**Density and volume per atom of crystals of space group R3m**

Let's look at 11 crystals of space group R3m. We use UPET with PET-MAD-S 1.6+D3(BJ) to calculate their density and volume per atom, and the table sums them up. We work out the mean atomic mass from the formula, so it isn't a result of the calculations.

| crystal | density (g/cm³) | volume per atom (Å³) | mean atomic mass (u) |
|---|---|---|---|
| Al3GaAsP3 | 3.19 | 20.724 | 39.8 |
| ScInCdO4 | 5.88 | 13.572 | 48.0 |
| TaVW2O11 | 5.91 | 14.527 | 51.7 |
| Zn3Cd2SeS4 | 4.72 | 22.084 | 62.8 |
| GaCuTeS | 5.42 | 22.426 | 73.2 |
| Sb2TeSeS | 5.76 | 27.798 | 96.4 |
| BiSbTeSeS | 6.59 | 28.693 | 113.9 |
| GaTlTeSe | 6.60 | 30.225 | 120.2 |
| InTe | 5.72 | 35.207 | 121.2 |
| BiSbTe2S | 6.72 | 30.529 | 123.6 |
| Bi2Te2Se | 7.64 | 32.701 | 150.4 |

Mean atomic mass and volume per atom tend to move together here: a higher mean atomic mass usually comes with a larger volume per atom. ScInCdO4 breaks this: its mean atomic mass is 48.0 u against 39.8 u for Al3GaAsP3, so it has the higher mean atomic mass, yet its volume per atom of 13.572 Å³ is smaller than the 20.724 Å³ of Al3GaAsP3. The volume per atom runs from 13.572 Å³ for ScInCdO4 up to 35.207 Å³ for InTe.